## Calculated defect formation energy, gap between filled and empty levels, outward shift of the neighbours and maximum shift of a host atom for point defects in crystals that contain oxygen

The numbers below are calculated, not measured. They give defect formation energy, gap between filled and empty levels, outward shift of the neighbours and maximum shift of a host atom for 8 point defects in crystals that contain oxygen, from PBE runs in VASP 6.6.1.

| crystal | crystal structure | defect | defect formation energy (eV) | gap between filled and empty levels (eV) | mean outward shift of neighbours (Å) | max. shift of a host atom (Å) |
|---|---|---|---|---|---|---|
| Sc2AlGaO6 | R3 | Sc-on-Ga antisite, cell of 40 atoms | -4.152 | 4.35 | 0.1 | 0.1 |
| LaYAl2O6 | R32 | La-on-Y antisite, cell of 40 atoms | -0.056 | 4.43 | 0.1 | 0.1 |
| Mg3Zn2CdO6 | Cm | Cd-on-Zn antisite (site 1 of 2), cell of 36 atoms | 0.986 | 1.31 | 0.2 | 0.2 |
| CrAuO2 | R-3m | Cr vacancy, cell of 27 atoms | 3.414 | 0.00 | 0.2 | 0.3 |
| ZnCr2O4 | I4_1/amd | Cr vacancy, cell of 27 atoms | 4.188 | 0.00 | 0.2 | 0.3 |
| MgZnO2 | P-4m2 | O vacancy, cell of 31 atoms | 4.708 | 2.06 | -0.1 | 0.2 |
| AlGa2InO6 | Cm | O vacancy (next to 2 Al), cell of 29 atoms | 5.323 | 2.07 | 0.1 | 0.6 |
| InCuO2 | P6_3/mmc | In vacancy, cell of 31 atoms | 5.679 | 0.00 | 0.2 | 0.3 |

- A similar gap between filled and empty levels doesn't mean a similar outward shift of the neighbours. The O vacancy in MgZnO2 has 2.06 eV and the O vacancy in AlGa2InO6 has 2.07 eV, yet their outward shifts of the neighbours are -0.1 Å and 0.1 Å.
- If you sort by gap between filled and empty levels, the outward shift of the neighbours mostly drops as you go. A larger gap between filled and empty levels tends to mean a smaller outward shift of the neighbours.
- The O vacancy in MgZnO2 and the Sc-on-Ga antisite in Sc2AlGaO6 are a counterexample. With 4.35 eV against 2.06 eV, the Sc-on-Ga antisite in Sc2AlGaO6 has the larger gap between filled and empty levels. But its outward shift of the neighbours is larger: 0.1 Å, against -0.1 Å for the O vacancy in MgZnO2.
- The 3 crystals that contain aluminium have a mean gap between filled and empty levels of 3.62 eV. The others average 0.67 eV.

The energies are for neutral defects, with atoms exchanged with the pure elements.